Ionisation energy and electron affinity of films with (11-20) faces

For 8 films with (11-20) faces, the ionisation energy and electron affinity were computed at the PBE level with CP2K. The table gives the results. All crystals entered the calculations in structures previously relaxed with PBEsol.

```
crystal	crystal structure	film	ionisation energy (eV)	electron affinity (eV)
K4HgP2(11-20)	R-3m	14.0 Å	2.755	2.210
SrCuSb(11-20)	P6_3/mmc	8.9 Å	3.637	2.854
ZrSiC2(11-20)	P6_3mc	5.0 Å	3.741	3.621
MgZnO2(11-20)	R-3m	7.5 Å	4.722	3.857
Al2GaInSb4(11-20)	R3m	4.4 Å	4.984	3.734
Hg2SeS(11-20)	P3m1	8.5 Å	5.513	4.606
LiGaO2(11-20)	R-3m	7.3 Å	5.817	3.357
Li2NbBiO6(11-20)	R-3	7.8 Å	7.119	6.072
```

The electron affinity spans from 2.210 eV for K4HgP2(11-20) to 6.072 eV for Li2NbBiO6(11-20). The electron affinity and the ionisation energy tend to move together. Where the electron affinity is larger, the ionisation energy is mostly higher too. An exception appears between MgZnO2(11-20) (electron affinity 3.857 eV, ionisation energy 4.722 eV) and LiGaO2(11-20) (electron affinity 3.357 eV, ionisation energy 5.817 eV). The electron affinity is larger for MgZnO2(11-20), but its ionisation energy is lower.